Here are 13 point defects in crystals that contain nitrogen. The columns show density of states near the Fermi level and distance to the site's neighbours. These are calculated values. The method is r2SCAN+SOC, and the program is the unnamed code.

| crystal | crystal structure | defect | DOS within 0.4 eV of the Fermi level (states/eV per atom) | mean distance to neighbours (Å) |
|---|---|---|---|---|
| Ti2InN | P6_3/mmc | Se-doped, cell of 32 atoms | 0.549 | 2.37 |
| Sc3InN | Pm-3m | Sn-doped, cell of 35 atoms | 0.477 | 3.15 |
| W4MoN5 | Amm2 | 12.5% Zr | 0.472 | 2.23 |
| Ti2N | rutile | 12.5% Hf | 0.461 | 2.17 |
| WN | WC type | Ag-doped, cell of 36 atoms | 0.391 | 2.36 |
| MoN | P6_3/mmc | 25% W | 0.357 | 2.12 |
| ZrN | rock salt | Pb-doped, cell of 32 atoms | 0.306 | 2.44 |
| HfN | rock salt | As-doped, cell of 54 atoms | 0.288 | 2.47 |
| NbN | WC type | Sc-doped, cell of 36 atoms | 0.272 | 2.27 |
| Nb4N5 | I4/m | 5% P | 0.264 | 2.32 |
| TaMoN | P4/nmm | 12.5% As | 0.249 | 2.43 |
| Zr3WMo2N6 | R3 | 16.7% Hf | 0.248 | 2.26 |
| TaNbN2 | P-6m2 | 6.25% F | 0.195 | 2.31 |

In this set, the density of states near the Fermi level does not follow the distance to the site's neighbours in any clear way. Among these crystals, Sn-doped Sc3InN has the largest distance to the site's neighbours. MoN with 25% W has the smallest one. The distance to the site's neighbours of W4MoN5 with 12.5% Zr is 2.23 Å. The distance to the site's neighbours of Zr3WMo2N6 with 16.7% Hf is 2.26 Å, nearly the same. The density of states near the Fermi level is 0.472 states/eV per atom for W4MoN5 with 12.5% Zr and 0.248 states/eV per atom for Zr3WMo2N6 with 16.7% Hf.